Densities of states near the Fermi level of crystals of three elements

For 11 crystals of three elements, densities of states near the Fermi level were calculated with vdW-DF in SIESTA 5.4.2 and are tabulated below. Geometries come from an earlier relaxation with rev-vdW-DF2. The mean atomic mass is not a calculated result but follows from the formula.

```
crystal   structure  mean atomic mass (u)  DOS within 0.2 eV of the Fermi level (states/eV per atom)
ZrPt2Se6      P-3m1                 106.1                                                      0.138
ZrSi3C4        Pmm2                  27.9                                                      0.141
B3SbN4         Pmm2                  26.3                                                      0.211
ScB3N4         Pmm2                  16.7                                                      0.164
NbReS4        P-6m2                  67.9                                                      0.755
NbWS4         P-6m2                  67.5                                                      0.446
HgSnS2        P-6m2                  95.9                                                      0.143
WPBr          P-6m2                  98.2                                                      0.911
Ag4NCl        P-6m2                  80.2                                                      0.229
MnPTe3         C2/m                  93.7                                                      0.376
TiSi3C4        Pmm2                  22.5                                                      0.162
```

The density of states near the Fermi level appears unrelated to the mean atomic mass within this set.